Crystals of space group P31m that contain oxygen and their calculated lattice parameter a, formation energy and net spin moment per atom

Listed here are 9 crystals of space group P31m that contain oxygen together with their lattice parameter a, formation energy and net spin moment per atom, which were computed with PBE+U using VASP. The column of mean atomic masses is taken from the formulas and does not come from the calculations.

```
crystal       a (Å)  formation energy (eV/atom)  net moment per atom (μB)  mean atomic mass (u)
Na3V3B2O12    8.264                       −2.40                     0.000                    22
Na3V5O14      8.767                       −2.33                     0.000                    25
Cr5Fe3O14     8.571                       −1.56                     0.909                    30
V2Mn3In3O14   9.520                       −1.82                     0.545                    38
V3In3Ni2O14   8.349                       −1.65                     0.000                    38
Mn5Sb3O14     8.874                       −1.59                     0.727                    39
V5Hg3O14      8.809                       −1.81                     0.023                    49
V5Tl3O14      8.820                       −2.13                     0.000                    50
Ba5NiSn3O12  10.599                       −2.47                     0.095                    62
```

In general, a larger lattice parameter a goes along with a higher mean atomic mass in this set. This is not without exceptions. V2Mn3In3O14, whose lattice parameter a of 9.520 Å is larger than that of V5Hg3O14 (8.809 Å), has a mean atomic mass of 38 u, which is lower than the 49 u of V5Hg3O14. Na3V5O14 and V3In3Ni2O14 likewise depart from the tendency, since Na3V5O14 has the larger lattice parameter a (8.767 Å versus 8.349 Å) while its mean atomic mass of 25 u is lower than the 38 u found for V3In3Ni2O14.